## Crystals that contain tellurium: density, Young's modulus and Poisson's ratio

Calculations with r2SCAN+D3(BJ) in VASP 6.6.1 gave density, Young's modulus and Poisson's ratio for 7 crystals that contain tellurium. The results are listed below.

```
crystal,density (g/cm³),Young's modulus (GPa),Poisson's ratio
Sb2Te2Se3 (C2/m),5.335,24,0.21
Al4TeSeS2 (P3m1),3.188,48,0.24
AsPTe3 (C2/m),5.814,57,0.23
ReTeS (P6_3mc),9.277,68,0.27
Si4TeS7 (P1),2.463,19,0.29
GaInGe2Te6 (P312),5.882,38,0.27
TeSe (C2),5.659,33,0.25
```

ReTeS has the highest density in the table, 9.277 g/cm³. The lowest density belongs to Si4TeS7, with 2.463 g/cm³. Where the density is higher, the Young's modulus is mostly higher too. Compare TeSe and Al4TeSeS2. For TeSe, the density is 5.659 g/cm³, for Al4TeSeS2 it is 3.188 g/cm³. So the density of TeSe is higher. But the Young's modulus of TeSe, 33 GPa, is lower than that of Al4TeSeS2, 48 GPa.